What follows is a table of surface energy, work function, density of states near the Fermi level and mean nearest-neighbour distance for 7 films with (11-20) faces that contain nitrogen, all of it calculated with PBEsol in Quantum ESPRESSO 7.5.

```
crystal	crystal structure	film	surface energy (J/m²)	work function (eV)	DOS within 0.2 eV of the Fermi level (states/eV per atom)	mean nearest-neighbour distance (Å)
ScTaN2(11-20)	P6_3/mmc	4.6 Å	3.119	3.442	0.6	2.021
NbN(11-20)	WC type	7.3 Å	3.210	4.136	0.6	2.131
Ti4C3N(11-20)	R-3m	4.5 Å	3.878	3.953	0.5	2.086
Zr2CN(11-20)	R-3m	9.8 Å	3.259	3.147	0.4	2.215
HfWN2(11-20)	P-6m2	4.4 Å	2.824	4.086	0.8	2.087
Ba2N(11-20)	R-3m	7.8 Å	0.246	2.003	0.4	2.494
ZrNbCN(11-20)	R3m	8.0 Å	3.072	3.286	0.4	2.119
```

I see a general tendency for the work function to be larger when the density of states near the Fermi level is higher. It is a tendency, not a law. ScTaN2(11-20) and Ti4C3N(11-20) break the pattern. With 0.6 states/eV per atom, ScTaN2(11-20) has the higher density of states near the Fermi level (against 0.5 states/eV per atom for Ti4C3N(11-20)), while its work function of 3.442 eV is smaller than the 3.953 eV of Ti4C3N(11-20). Of all the crystals in the table, NbN(11-20) has the largest work function, 4.136 eV. The smallest work function, 2.003 eV, belongs to Ba2N(11-20).